### Computed formation energy and volume per atom of some crystals that contain copper

The table below lists the formation energy and volume per atom of 18 crystals that contain copper, as calculated with SOGGA in VASP. Note the difference in kind: the mean atomic mass comes from the formula, not from the calculations.

| crystal | structure | mean atomic mass (u) | formation energy (eV/atom) | volume per atom (Å³) |
|---|---|---|---|---|
| CuPt8 | I4/mmm | 180.47 | -0.0444 | 14.47 |
| Cu2HgPbTe4 | I-42m | 130.66 | -0.0325 | 29.88 |
| CdCu2SnTe4 | I-42m | 108.58 | -0.1346 | 29.10 |
| CaCuBi | P6_3/mmc | 104.20 | -0.4657 | 23.70 |
| CaCuBi | Pnma | 104.20 | -0.4746 | 22.81 |
| Cu2HgSnSe4 | I-42m | 95.28 | -0.2349 | 23.89 |
| Cu2HgSnSe3S | Cm | 89.42 | -0.2541 | 23.01 |
| Cu2AgSn | Amm2 | 88.42 | -0.0062 | 15.18 |
| GaInCuAgSe4 | I-4 | 83.98 | -0.3765 | 23.92 |
| Cu2HgSnSe2S2 | Fmm2 | 83.56 | -0.2705 | 22.18 |
| Zr4Ti4CuAg3 | I4mm | 78.63 | -0.0610 | 17.95 |
| Cu2HgSnSeS3 | Cm | 77.69 | -0.2948 | 21.36 |
| Cu2HgSnS4 | I-42m | 71.83 | -0.3177 | 20.59 |
| NbCu6Mo | P4/mmm | 71.27 | 0.2116 | 12.57 |
| Cu2HgSiS4 | Pmn2_1 | 60.50 | -0.4266 | 18.56 |
| Cu2HgSiO4 | Pmn2_1 | 52.47 | -1.2023 | 11.71 |
| Al4GaCu5 | P4/mmm | 49.54 | -0.1380 | 12.99 |
| CuAgSi4P6 | Cm | 39.13 | -0.1553 | 18.20 |

Ordering the crystals by formation energy does not bring any evident order to their mean atomic mass.